All values of ionisation energy, electron affinity and band gap in this table come from PBE0@PBE calculations performed with GPAW on 8 films that contain zinc. Structural relaxation had been carried out separately with PBEsol, prior to the calculations reported here.

```json
[
  {"crystal": "Zn3SeS2(11-20)", "crystal structure": "P3m1", "film": "5.8 Å", "ionisation energy (eV)": 7.03, "electron affinity (eV)": 3.05, "band gap (eV)": 3.99},
  {"crystal": "MgZnTe2(11-20)", "crystal structure": "R3m", "film": "6.6 Å", "ionisation energy (eV)": 6.31, "electron affinity (eV)": 3.04, "band gap (eV)": 3.27},
  {"crystal": "ZnS(110)", "crystal structure": "zinc blende", "film": "9.5 Å", "ionisation energy (eV)": 7.24, "electron affinity (eV)": 2.89, "band gap (eV)": 4.35},
  {"crystal": "MgZnO2(11-20)", "crystal structure": "P3m1", "film": "4.9 Å", "ionisation energy (eV)": 7.55, "electron affinity (eV)": 2.79, "band gap (eV)": 4.76},
  {"crystal": "Mg2Zn2SeS3(11-20)", "crystal structure": "P3m1", "film": "5.9 Å", "ionisation energy (eV)": 7.10, "electron affinity (eV)": 2.62, "band gap (eV)": 4.48},
  {"crystal": "ZnTe(110)", "crystal structure": "zinc blende", "film": "8.6 Å", "ionisation energy (eV)": 6.07, "electron affinity (eV)": 2.62, "band gap (eV)": 3.45},
  {"crystal": "Mg3Zn2O5(001)", "crystal structure": "Immm", "film": "15.0 Å", "ionisation energy (eV)": 6.10, "electron affinity (eV)": 2.33, "band gap (eV)": 3.77},
  {"crystal": "Mg2ZnO3(001)", "crystal structure": "I4/mmm", "film": "12.7 Å", "ionisation energy (eV)": 6.41, "electron affinity (eV)": 1.63, "band gap (eV)": 4.78}
]
```

With 7.55 eV, MgZnO2(11-20) shows the highest ionisation energy in the table, while the lowest ionisation energy, 6.07 eV, belongs to ZnTe(110). Moving to entries with a larger band gap, one usually finds that the ionisation energy is higher as well. One deviation concerns Mg2ZnO3(001) and ZnS(110), where the band gap is larger for Mg2ZnO3(001) (4.78 eV, compared with 4.35 eV for ZnS(110)) but the ionisation energy of Mg2ZnO3(001) (6.41 eV) is lower than that of ZnS(110) (7.24 eV). On average, crystals that contain sulfur (3 of them) show an ionisation energy of 7.12 eV, and the others one of 6.49 eV.